Calculations with PBE in SIESTA give the effective hole mass and minimum direct gap of the 13 single layers shown in the table.

```
crystal	hole mass (mₑ)	minimum direct gap (eV)
HfSeS	0.2	1.60
Hf3Se2S4	0.2	1.10
Zr3HfS8	0.3	1.15
PbBi2Te4	0.3	1.35
InSbTeSe2	0.4	1.14
ScSbTeSe2	0.4	1.40
GaSBr	0.5	1.60
Sn4SeS7	0.5	1.38
BiSbTeSe2	0.7	1.22
BiSBr	0.9	1.93
PbI2	1.3	2.96
PbCl2	2.0	3.61
YCl3	3.1	5.00
```

- As a rule, though not without exception, a crystal with a larger effective hole mass also has a larger minimum direct gap.
- An exception: BiSbTeSe2 has a larger effective hole mass than HfSeS (0.7 mₑ and 0.2 mₑ), but the minimum direct gap of BiSbTeSe2, 1.22 eV, is smaller than that of HfSeS, 1.60 eV.
- The 6 crystals that contain selenium have a mean effective hole mass of 0.4 mₑ. The others have a mean of 1.2 mₑ.